Crystals that contain tellurium: computed effective electron mass and minimum direct gap

The following effective electron mass and minimum direct gap of 9 crystals that contain tellurium were calculated with GPAW at the GLLB-SC level. The geometries were relaxed with rev-vdW-DF2 prior to these calculations. The formula alone fixes the mean atomic mass, so this column is not a computed result.

| crystal | mean atomic mass (u) | electron mass (mₑ) | minimum direct gap (eV) |
|---|---|---|---|
| GeBi3SbTe7 (P3m1) | 143 | 0.14 | 0.714 |
| W4Te7S (Pm) | 138 | 0.54 | 1.027 |
| GeBi2Sb2Te7 (P3m1) | 136 | 0.14 | 0.557 |
| Sn2BiSb3Te8 (Cm) | 131 | 0.12 | 0.395 |
| MoTe2 (P6_3/mmc) | 117 | 0.49 | 1.372 |
| WMo3Te5Se3 (P3m1) | 112 | 0.45 | 0.730 |
| WMoTeSe3 (P3m1) | 107 | 0.72 | 1.127 |
| Sc2Ge2Te5 (P-3m1) | 97 | 0.49 | 1.204 |
| AlInTeSe (P3m1) | 87 | 0.16 | 1.144 |

The effective electron mass of WMoTeSe3, 0.72 mₑ, is the largest effective electron mass listed, while that of Sn2BiSb3Te8, 0.12 mₑ, is the smallest effective electron mass. In general, the minimum direct gap is larger where the effective electron mass is larger. Compare WMoTeSe3 with MoTe2: the effective electron mass is 0.72 mₑ against 0.49 mₑ, while the minimum direct gap is 1.127 eV against 1.372 eV, so the minimum direct gap of WMoTeSe3 is smaller despite its larger effective electron mass. Another counterexample comes from W4Te7S, whose effective electron mass (0.54 mₑ) is larger than that of AlInTeSe (0.16 mₑ). Its minimum direct gap, however, is smaller, at 1.027 eV versus 1.144 eV for AlInTeSe. The mean effective electron mass is 0.13 mₑ for the 3 crystals that contain antimony and 0.47 mₑ for all others.